Using Quantum ESPRESSO 7.5 and the PBEsol method, we computed the volume per atom and formation energy for 9 crystals that contain tungsten, and the table gathers them in one place.

| crystal | volume per atom (Å³) | formation energy (eV/atom) |
|---|---|---|
| PtRuW6 (P4/mmm) | 15.30 | 0.12 |
| WS3 (ReO3 type) | 24.92 | -0.05 |
| Nb2W3Mo3 (R-3m) | 15.88 | -0.07 |
| IrW (Pmma) | 14.71 | -0.31 |
| Ta2WMoCN (Pm) | 12.75 | -0.52 |
| CrWN2 (P6_3/mmc) | 9.07 | -0.59 |
| TaWMoP3 (R3) | 14.59 | -0.75 |
| TiWN (Pmn2_1) | 11.82 | -0.99 |
| GaCuW2O8 (P2) | 10.66 | -1.88 |

No crystal here exceeds WS3 in volume per atom, which reaches 24.92 Å³, and none falls below CrWN2, at 9.07 Å³. The volume per atom and the formation energy are broadly linked, in that crystals with a larger volume per atom mostly show a higher formation energy. The tendency does not hold everywhere. Compared with CrWN2, TiWN has a larger volume per atom (11.82 Å³ against 9.07 Å³) but a lower formation energy (-0.99 eV/atom against -0.59 eV/atom). On average, the volume per atom is 11.21 Å³ for the 3 crystals that contain nitrogen and 16.01 Å³ for the remaining ones.